**Table of effective electron mass, ionisation energy and electron affinity for single layers**

The table lists 7 single layers with their effective electron mass, ionisation energy and electron affinity. All values were calculated with PBE in GPAW.

```
crystal,electron mass (mₑ),ionisation energy (eV),electron affinity (eV)
BrO3,3.000,8.10,7.24
Zr3Se5S,0.394,5.72,5.13
ZrHf3Se6S2,0.337,5.71,5.11
In2SeS,0.212,5.58,3.78
YI3,1.362,6.62,3.48
AuBr,1.745,5.48,3.40
InBr,0.287,5.04,2.65
```

Among these crystals, the ionisation energy of BrO3 is highest, namely 8.10 eV. That of InBr is lowest, namely 5.04 eV. A trend is visible. Crystals with a larger electron affinity mostly show a higher ionisation energy. ZrHf3Se6S2 is an exception. Its electron affinity is larger than that of YI3 (5.11 eV against 3.48 eV). Yet its ionisation energy, 5.71 eV, is lower than that of YI3, 6.62 eV.